# Calculated mean nearest-neighbour distance and elastic constant C33 of crystals of space group R3

The table lists the mean nearest-neighbour distance and elastic constant C33 of 15 crystals of space group R3, calculated with SevenNet-0 in SevenNet. Unlike the other columns, the mean atomic mass is fixed by the formula alone.

```
crystal    mean nearest-neighbour distance (Å)  mean atomic mass (u)  C33 (GPa)
La5YO9                                  2.3829                 61.83      127.2
GaAuSn2O6                               2.0760                 60.01      156.6
NbAgWO6                                 1.9595                 53.40      173.0
ZnCdSn2O6                               2.0875                 51.12      158.5
GaAgSn2O6                               2.0651                 51.10      177.9
KLiTa2O6                                2.0274                 50.39      201.1
NbCuWO6                                 1.9364                 48.48      173.8
GaCuSn2O6                               2.0208                 46.67      173.3
TiFe2BiO6                               2.0015                 46.45      133.7
Sc2TiBiO6                               2.0691                 44.28      151.9
AlGa2InO6                               1.9456                 37.72      275.3
Al2GeSnO6                               1.9554                 34.13      255.6
AlGa3O6                                 1.9262                 33.21      333.1
Sc2AlInO6                               1.9965                 32.77      240.9
ScAlO3                                  1.9457                 23.99      262.3
```

The extremes of elastic constant C33 are 333.1 GPa for AlGa3O6 and 127.2 GPa for La5YO9. As a rule, the mean nearest-neighbour distance is smaller for the crystals whose elastic constant C33 is higher. One exception is KLiTa2O6 against NbAgWO6: KLiTa2O6 has the higher elastic constant C33 (201.1 GPa against 173.0 GPa), yet its mean nearest-neighbour distance is larger (2.0274 Å against 1.9595 Å). ZnCdSn2O6 also runs against the tendency. Its elastic constant C33 is higher than that of TiFe2BiO6 (158.5 GPa against 133.7 GPa), yet its mean nearest-neighbour distance is larger than that of TiFe2BiO6 (2.0875 Å against 2.0015 Å). The 5 crystals that contain aluminium have a mean elastic constant C33 of 273.4 GPa. The others average 162.7 GPa. For GaCuSn2O6 173.3 GPa, GaAgSn2O6 177.9 GPa, GaAuSn2O6 156.6 GPa, where one element moves down its group, the elastic constant C33 rises at some steps and falls at others.